The following data cover 9 sheets that contain tungsten. For each crystal they give the ionisation energy and energy above the bulk, calculated with rev-vdW-DF2 in VASP.

| crystal | form | ionisation energy (eV) | energy above the bulk (J/m²) |
|---|---|---|---|
| W2TeSe3 | 2 layers | 4.75 | 0.380 |
| WMoS4 | 2 layers | 5.64 | 0.383 |
| WMoTe2S2 | 2 layers | 5.20 | 0.333 |
| WMoBr4O4 | single layer | 6.98 | 0.112 |
| W2MoSe2S4 | single layer | 5.75 | 0.367 |
| Cu2WS4 | 4 layers | 5.87 | 0.318 |
| WS3 | single layer | 5.92 | 0.306 |
| WMo2Se6 | single layer | 5.47 | 0.362 |
| WBr2O2 | 2 layers | 6.90 | 0.113 |

The data show a tendency for the energy above the bulk and the ionisation energy to move in opposite directions. A crystal with a higher energy above the bulk mostly has a lower ionisation energy. A counterexample is found in WMoS4 and WMoTe2S2. With 0.383 J/m² against 0.333 J/m², WMoS4 has the higher energy above the bulk. With 5.64 eV against 5.20 eV, its ionisation energy is still higher than that of WMoTe2S2. Of the crystals listed, WMoS4 has the highest energy above the bulk, at 0.383 J/m². The lowest energy above the bulk belongs to WMoBr4O4, at 0.112 J/m².